### The c-axis Drude plasma energy, mean nearest-neighbour distance and c-axis product of resistivity and mean free path of crystals that contain cobalt

Here we collect 8 crystals that contain cobalt and list their c-axis Drude plasma energy, mean nearest-neighbour distance and c-axis product of resistivity and mean free path. All values were calculated with PBE, using VASP 6.6.1.

```json
[
  {"crystal": "Al3Co2Rh", "structure": "P-3m1", "c-axis Drude plasma energy (eV)": 4.182, "mean nearest-neighbour distance (Å)": 2.481, "c-axis product of resistivity and mean free path (×10⁻¹⁶ Ω m²)": 17.206},
  {"crystal": "Al3CoNiRu", "structure": "P4mm", "c-axis Drude plasma energy (eV)": 3.329, "mean nearest-neighbour distance (Å)": 2.518, "c-axis product of resistivity and mean free path (×10⁻¹⁶ Ω m²)": 26.820},
  {"crystal": "Co2Cu2Ag", "structure": "R3m", "c-axis Drude plasma energy (eV)": 6.067, "mean nearest-neighbour distance (Å)": 2.559, "c-axis product of resistivity and mean free path (×10⁻¹⁶ Ω m²)": 9.445},
  {"crystal": "Co2Cu", "structure": "I4/mmm", "c-axis Drude plasma energy (eV)": 5.904, "mean nearest-neighbour distance (Å)": 2.448, "c-axis product of resistivity and mean free path (×10⁻¹⁶ Ω m²)": 8.351},
  {"crystal": "FeCo3", "structure": "P-3m1", "c-axis Drude plasma energy (eV)": 5.564, "mean nearest-neighbour distance (Å)": 2.469, "c-axis product of resistivity and mean free path (×10⁻¹⁶ Ω m²)": 5.971},
  {"crystal": "MnFe2Co", "structure": "P3m1", "c-axis Drude plasma energy (eV)": 4.650, "mean nearest-neighbour distance (Å)": 2.417, "c-axis product of resistivity and mean free path (×10⁻¹⁶ Ω m²)": 7.435},
  {"crystal": "CoNiRu2", "structure": "P3m1", "c-axis Drude plasma energy (eV)": 5.615, "mean nearest-neighbour distance (Å)": 2.528, "c-axis product of resistivity and mean free path (×10⁻¹⁶ Ω m²)": 6.093},
  {"crystal": "FeCo2Ni", "structure": "P4/mmm", "c-axis Drude plasma energy (eV)": 6.428, "mean nearest-neighbour distance (Å)": 2.493, "c-axis product of resistivity and mean free path (×10⁻¹⁶ Ω m²)": 6.119}
]
```

In this table there is no clear relation between c-axis Drude plasma energy and mean nearest-neighbour distance. If we sort the table by mean nearest-neighbour distance, Co2Cu2Ag comes out on top with 2.559 Å and MnFe2Co at the bottom with 2.417 Å.